The following table contains calculated values of density, formation energy and mean nearest-neighbour distance for 9 crystals of space group Fmmm. The calculations were carried out in UPET 0.3.1 with PET-OMat-S. The mean atomic mass is not calculated in the same way as the other columns. It is obtained from the formula alone.

```
crystal	mean atomic mass (u)	density (g/cm³)	formation energy (eV/atom)	mean nearest-neighbour distance (Å)
HfTi3Si2Ge2	65	6.683	-0.47	2.6571
FeNiB	42	7.887	-0.26	2.1267
Rb2Pt3S4	98	6.142	-0.72	2.6577
Hf3TiSi2Ge2	98	9.185	-0.45	2.7016
VMnB	39	6.755	-0.48	2.1888
FeWB	83	12.548	-0.11	2.2924
Sc3GaN4	33	4.832	-1.45	2.2038
Mn2Cr	54	8.030	0.05	2.4293
TaW2	183	18.124	-0.07	2.7539
```

As a rule, crystals with a larger mean nearest-neighbour distance are seen to have a higher mean atomic mass as well, although there are exceptions. The trend does not hold everywhere. Compared with FeNiB, Sc3GaN4 has a larger mean nearest-neighbour distance (2.2038 Å against 2.1267 Å), but its mean atomic mass is lower (33 u against 42 u).